**Table of mean nearest-neighbour distance and density for crystals of four elements**

For 12 crystals of four elements, we calculated the mean nearest-neighbour distance and density with PBEsol, using VASP. The results are collected in the table. Unlike the other columns, the mean atomic mass comes straight from the formula and not from the calculations.

```json
[
  {"crystal": "K3NaCuCl6", "structure": "R-3m", "mean atomic mass (u)": 37.87, "mean nearest-neighbour distance (Å)": 2.64, "density (g/cm³)": 2.28},
  {"crystal": "NbCrRu2N4", "structure": "P3m1", "mean atomic mass (u)": 50.38, "mean nearest-neighbour distance (Å)": 2.06, "density (g/cm³)": 8.61},
  {"crystal": "Al2InSb2P", "structure": "P3m1", "mean atomic mass (u)": 73.88, "mean nearest-neighbour distance (Å)": 2.59, "density (g/cm³)": 4.41},
  {"crystal": "MgCd5Te4Se2", "structure": "P3m1", "mean atomic mass (u)": 104.56, "mean nearest-neighbour distance (Å)": 2.73, "density (g/cm³)": 5.42},
  {"crystal": "Zr4Ti4CdAg3", "structure": "I4mm", "mean atomic mass (u)": 82.70, "mean nearest-neighbour distance (Å)": 2.83, "density (g/cm³)": 7.32},
  {"crystal": "Mg3CdTe3Se", "structure": "P4/mmm", "mean atomic mass (u)": 80.89, "mean nearest-neighbour distance (Å)": 2.92, "density (g/cm³)": 5.39},
  {"crystal": "Ca2ZrTiO6", "structure": "R3m", "mean atomic mass (u)": 31.52, "mean nearest-neighbour distance (Å)": 2.03, "density (g/cm³)": 4.12},
  {"crystal": "Cs2CdS2O6", "structure": "R-3m", "mean atomic mass (u)": 48.94, "mean nearest-neighbour distance (Å)": 1.90, "density (g/cm³)": 4.67},
  {"crystal": "Ba2Ag2BiP", "structure": "P-6m2", "mean atomic mass (u)": 121.73, "mean nearest-neighbour distance (Å)": 2.96, "density (g/cm³)": 6.99},
  {"crystal": "Ba2NbRuO6", "structure": "Pmmm", "mean atomic mass (u)": 56.46, "mean nearest-neighbour distance (Å)": 2.15, "density (g/cm³)": 7.17},
  {"crystal": "NbMoCN", "structure": "P3m1", "mean atomic mass (u)": 53.72, "mean nearest-neighbour distance (Å)": 2.19, "density (g/cm³)": 8.49},
  {"crystal": "MgZn3C4N8", "structure": "R-3m", "mean atomic mass (u)": 23.78, "mean nearest-neighbour distance (Å)": 1.47, "density (g/cm³)": 3.73}
]
```

The largest mean nearest-neighbour distance in the table belongs to Ba2Ag2BiP and the smallest mean nearest-neighbour distance to MgZn3C4N8. Crystals with a higher mean atomic mass tend to have a larger mean nearest-neighbour distance as well. Ba2NbRuO6 and K3NaCuCl6 go against this tendency. The mean atomic mass is 56.46 u for Ba2NbRuO6 and 37.87 u for K3NaCuCl6, so it is higher for Ba2NbRuO6, but the mean nearest-neighbour distance of Ba2NbRuO6 is smaller: 2.15 Å compared with 2.64 Å.